## Distance to the site's neighbours and change in volume per atom across a set of point defects in crystals that contain silicon

Below are the distance to the site's neighbours and change in volume per atom of 17 point defects in crystals that contain silicon. All values come from calculations with CHGNet 0.3.0 in the chgnet package.

```json
[
  {"crystal": "Si3N4", "crystal structure": "P6_3/m", "defect": "16.7% Ga", "mean distance to neighbours (Å)": 1.878, "change in volume (%)": 5.00},
  {"crystal": "TiSi2", "crystal structure": "Cmcm", "defect": "25% Hf", "mean distance to neighbours (Å)": 2.760, "change in volume (%)": 4.54},
  {"crystal": "LuScSi2O7", "crystal structure": "C2", "defect": "Sb-doped, cell of 44 atoms", "mean distance to neighbours (Å)": 1.964, "change in volume (%)": 2.90},
  {"crystal": "LiSiNO", "crystal structure": "Pca2_1", "defect": "Mn-doped, cell of 32 atoms", "mean distance to neighbours (Å)": 2.096, "change in volume (%)": 2.04},
  {"crystal": "Si3Ge3N8", "crystal structure": "Pm", "defect": "12.5% C", "mean distance to neighbours (Å)": 1.814, "change in volume (%)": 1.60},
  {"crystal": "MnCo2Si", "crystal structure": "Heusler", "defect": "Pt-doped, cell of 32 atoms", "mean distance to neighbours (Å)": 2.551, "change in volume (%)": 1.55},
  {"crystal": "SiGeO4", "crystal structure": "Cmmm", "defect": "Ga-doped, cell of 24 atoms", "mean distance to neighbours (Å)": 1.955, "change in volume (%)": 0.90},
  {"crystal": "Si5Ge", "crystal structure": "C2/m", "defect": "10% As", "mean distance to neighbours (Å)": 2.430, "change in volume (%)": 0.73},
  {"crystal": "Si9Sn", "crystal structure": "I-4m2", "defect": "Bi-doped, cell of 50 atoms", "mean distance to neighbours (Å)": 2.748, "change in volume (%)": 0.70},
  {"crystal": "PdPtSi2", "crystal structure": "P2_1/m", "defect": "25% Ag", "mean distance to neighbours (Å)": 2.749, "change in volume (%)": 0.54},
  {"crystal": "ScMnSi", "crystal structure": "P-62m", "defect": "11.1% As", "mean distance to neighbours (Å)": 2.709, "change in volume (%)": 0.44},
  {"crystal": "HfTaPd2Si4", "crystal structure": "Pm", "defect": "12.5% Pt, −1% biaxial strain in the (100) plane", "mean distance to neighbours (Å)": 2.671, "change in volume (%)": 0.26},
  {"crystal": "CoNiSi", "crystal structure": "half-Heusler", "defect": "Fe-doped, cell of 24 atoms", "mean distance to neighbours (Å)": 2.306, "change in volume (%)": 0.21},
  {"crystal": "ZnSiN2", "crystal structure": "Cm", "defect": "12.5% Au, +3% biaxial strain in the (11-20) plane", "mean distance to neighbours (Å)": 2.184, "change in volume (%)": 0.19},
  {"crystal": "SiC", "crystal structure": "wurtzite", "defect": "12.5% P", "mean distance to neighbours (Å)": 1.846, "change in volume (%)": -0.54},
  {"crystal": "Si5Sn", "crystal structure": "P-3m1", "defect": "10% P", "mean distance to neighbours (Å)": 2.375, "change in volume (%)": -0.81},
  {"crystal": "Mg4Si2GeSnN8", "crystal structure": "P1", "defect": "B-doped, cell of 32 atoms", "mean distance to neighbours (Å)": 1.643, "change in volume (%)": -2.31}
]
```

Of all entries, TiSi2 with 25% Hf shows the largest distance to the site's neighbours and B-doped Mg4Si2GeSnN8 the smallest, with 2.760 Å and 1.643 Å respectively. No clear link between the change in volume per atom and the distance to the site's neighbours appears among these crystals.